Calculations with MACE-MPA-0 in MACE gave the transverse speed of sound, Young's modulus and Poisson's ratio of 11 crystals that contain oxygen. The table below shows the results. The mean atomic mass was not computed in the calculations. It is derived from the formula.

| crystal | structure | mean atomic mass (u) | transverse speed of sound (km/s) | Young's modulus (GPa) | Poisson's ratio |
|---|---|---|---|---|---|
| LuYNb2O8 | P1 | 48.14 | 3.32 | 187 | 0.3009 |
| Ga2CuAgO4 | P-6m2 | 46.86 | 2.85 | 139 | 0.3265 |
| ScIn3O6 | Pc | 48.54 | 3.28 | 182 | 0.3117 |
| CaMgPt3O8 | R3m | 59.82 | 2.24 | 105 | 0.3521 |
| ScAl2InO6 | Cm | 30.97 | 3.55 | 152 | 0.3361 |
| Si2AsP3O14 | P1 | 22.40 | 5.08 | 234 | 0.2358 |
| CaZrSO2 | P4/mmm | 39.07 | 3.35 | 105 | 0.2740 |
| K2BiSbO6 | R3 | 50.49 | 2.37 | 73 | 0.3032 |
| CuSnO3 | Pca2_1 | 46.05 | 2.94 | 153 | 0.3055 |
| Na2LiAgO2 | C2/c | 32.13 | 1.72 | 29 | 0.3875 |
| LiNbSO | Pmm2 | 36.98 | 2.63 | 72 | 0.3534 |

Crystals with a higher transverse speed of sound mostly have a lower Poisson's ratio. Compare ScAl2InO6 and K2BiSbO6. The transverse speed of sound is 3.55 km/s for ScAl2InO6 and 2.37 km/s for K2BiSbO6. The Poisson's ratio is 0.3361 for ScAl2InO6 and 0.3032 for K2BiSbO6. So ScAl2InO6 has the higher transverse speed of sound but the higher Poisson's ratio.

The calculations say nothing about whether every crystal here can be made. Some have so far been described only on paper.